**Crystals that contain tellurium compared by bulk modulus and Young's modulus**

This section collects bulk modulus and Young's modulus for 19 crystals that contain tellurium. The values are results of PBEsol calculations carried out with the unnamed plane-wave code.

```
crystal                bulk modulus (GPa)  Young's modulus (GPa)
In2TeS2 (I4_1md)                     16.4                     26
Al2TeSeS (Cc)                        26.1                     45
Al2HgTe4 (P-42m)                     33.7                     42
MgGa2TeSe3 (P1)                      33.7                     45
LiCuHgPbTe4 (I-4)                    34.5                     30
Mg3Te2Se (P3m1)                      38.9                     34
Cd3HgTe4 (P-43m)                     41.5                     38
MgZn2Hg2Te5 (I-4m2)                  43.6                     44
Hg4Te3Se (P-4m2)                     44.1                     38
MgCd5Te3Se3 (P3m1)                   44.4                     38
Pb2TeSe (R-3m)                       49.0                     71
Ag2SiTe3 (Cmc2_1)                    49.5                     42
Pb4Te2SeS (P2/m)                     50.2                     72
Zn2HgTe2Se (P3m1)                    50.5                     53
Zn2TeSe (Cm)                         56.8                     68
Ge8Te4SeS3 (R-3m)                    61.9                    108
LaTe (rock salt)                     62.1                     63
GaCuTeSe (I2_12_12_1)                62.4                     73
FeTeSe (Pmn2_1)                     122.0                    215
```

- When the crystals are compared pairwise, the one with the higher bulk modulus mostly has the higher Young's modulus too.
- An exception is found in Hg4Te3Se and Al2TeSeS. The bulk modulus is 44.1 GPa for Hg4Te3Se and 26.1 GPa for Al2TeSeS, so Hg4Te3Se has the higher bulk modulus, while its Young's modulus, 38 GPa, is lower than that of Al2TeSeS, 45 GPa.
- The same kind of deviation is seen between MgCd5Te3Se3 and MgGa2TeSe3. The bulk modulus of MgCd5Te3Se3 is higher than that of MgGa2TeSe3 (44.4 GPa and 33.7 GPa), and yet the Young's modulus of MgCd5Te3Se3 is lower, at 38 GPa against 45 GPa.
- The highest bulk modulus in the table belongs to FeTeSe, at 122.0 GPa, and the lowest to In2TeS2, at 16.4 GPa.